The table below gives the surface energy, minimum direct gap and ionisation energy of 14 films that contain sulfur, calculated with r2SCAN in GPAW.

```json
[
  {"crystal": "GaInS3(11-20)", "crystal structure": "R3c", "film": "12.7 Å", "surface energy (J/m²)": 0.180, "minimum direct gap (eV)": 1.83, "ionisation energy (eV)": 6.94},
  {"crystal": "KHgS(001)", "crystal structure": "C2/m", "film": "7.1 Å", "surface energy (J/m²)": 0.197, "minimum direct gap (eV)": 1.67, "ionisation energy (eV)": 3.21},
  {"crystal": "Cs2S3(100)", "crystal structure": "Cmc2_1", "film": "11.4 Å", "surface energy (J/m²)": 0.199, "minimum direct gap (eV)": 1.78, "ionisation energy (eV)": 4.29},
  {"crystal": "Pb4Te2SeS(010)", "crystal structure": "C2/m", "film": "4.4 Å", "surface energy (J/m²)": 0.207, "minimum direct gap (eV)": 1.75, "ionisation energy (eV)": 4.95},
  {"crystal": "Pb5Se2S3(010)", "crystal structure": "Immm", "film": "9.2 Å", "surface energy (J/m²)": 0.282, "minimum direct gap (eV)": 1.15, "ionisation energy (eV)": 4.61},
  {"crystal": "PbSO3(010)", "crystal structure": "P2_1/m", "film": "5.3 Å", "surface energy (J/m²)": 0.339, "minimum direct gap (eV)": 3.77, "ionisation energy (eV)": 6.37},
  {"crystal": "BaTeS2(100)", "crystal structure": "P-42_1m", "film": "14.4 Å", "surface energy (J/m²)": 0.358, "minimum direct gap (eV)": 1.47, "ionisation energy (eV)": 5.47},
  {"crystal": "Cd2SeS(100)", "crystal structure": "Pmn2_1", "film": "8.4 Å", "surface energy (J/m²)": 0.398, "minimum direct gap (eV)": 1.92, "ionisation energy (eV)": 6.11},
  {"crystal": "AgGaS2(110)", "crystal structure": "I-42d", "film": "4.1 Å", "surface energy (J/m²)": 0.402, "minimum direct gap (eV)": 3.10, "ionisation energy (eV)": 6.53},
  {"crystal": "Cd5HgS6(010)", "crystal structure": "Cm", "film": "6.3 Å", "surface energy (J/m²)": 0.486, "minimum direct gap (eV)": 1.89, "ionisation energy (eV)": 5.99},
  {"crystal": "YTlS2(11-20)", "crystal structure": "R-3m", "film": "4.0 Å", "surface energy (J/m²)": 0.538, "minimum direct gap (eV)": 2.88, "ionisation energy (eV)": 5.69},
  {"crystal": "SnS2(110)", "crystal structure": "I-42d", "film": "9.7 Å", "surface energy (J/m²)": 0.602, "minimum direct gap (eV)": 1.96, "ionisation energy (eV)": 6.78},
  {"crystal": "BeS(110)", "crystal structure": "zinc blende", "film": "20.7 Å", "surface energy (J/m²)": 0.704, "minimum direct gap (eV)": 3.76, "ionisation energy (eV)": 6.73},
  {"crystal": "PtS(101)", "crystal structure": "P4_2/mmc", "film": "18.1 Å", "surface energy (J/m²)": 0.909, "minimum direct gap (eV)": 0.68, "ionisation energy (eV)": 5.62}
]
```

The minimum direct gaps and ionisation energies broadly rise together: crystals with a larger minimum direct gap mostly show a higher ionisation energy. The tendency does not hold for Cs2S3(100) and PtS(101). Here the crystal with the larger minimum direct gap, Cs2S3(100) (1.78 eV against 0.68 eV), has the lower ionisation energy (4.29 eV against 5.62 eV). PbSO3(010) and GaInS3(11-20) likewise break the trend. The minimum direct gap of PbSO3(010) is larger, at 3.77 eV compared with 1.83 eV, whereas its ionisation energy is lower: 6.37 eV against 6.94 eV for GaInS3(11-20).